### Shear modulus, longitudinal speed of sound and transverse speed of sound of crystals that contain fluorine

For 6 crystals that contain fluorine, the table gives the shear modulus, longitudinal speed of sound and transverse speed of sound as calculated with MACE-MPA-0+D3(BJ) in MACE.

```
crystal     structure  shear modulus (GPa)  longitudinal speed of sound (km/s)  transverse speed of sound (km/s)
CsF         rock salt                   11                                 2.9                               1.5
Rb2MnF6         Fm-3m                   11                                 3.1                               1.8
RbF         rock salt                   14                                 3.4                               1.9
CsRbMnF6        F-43m                   14                                 3.5                               1.9
CsRbMnHgF6   P4_2/mmc                   26                                 4.2                               2.2
KF          rock salt                   18                                 4.7                               2.7
```

The transverse speed of sound and the shear modulus follow a common tendency, with a higher transverse speed of sound generally going with a higher shear modulus. The tendency does not hold for KF and CsRbMnHgF6. With a transverse speed of sound of 2.7 km/s, KF exceeds CsRbMnHgF6 (2.2 km/s) in this respect, but its shear modulus of 18 GPa is lower than that of CsRbMnHgF6, which is 26 GPa. Along KF 18 GPa, RbF 14 GPa, CsF 11 GPa, one element descends its group and the shear modulus falls with each step.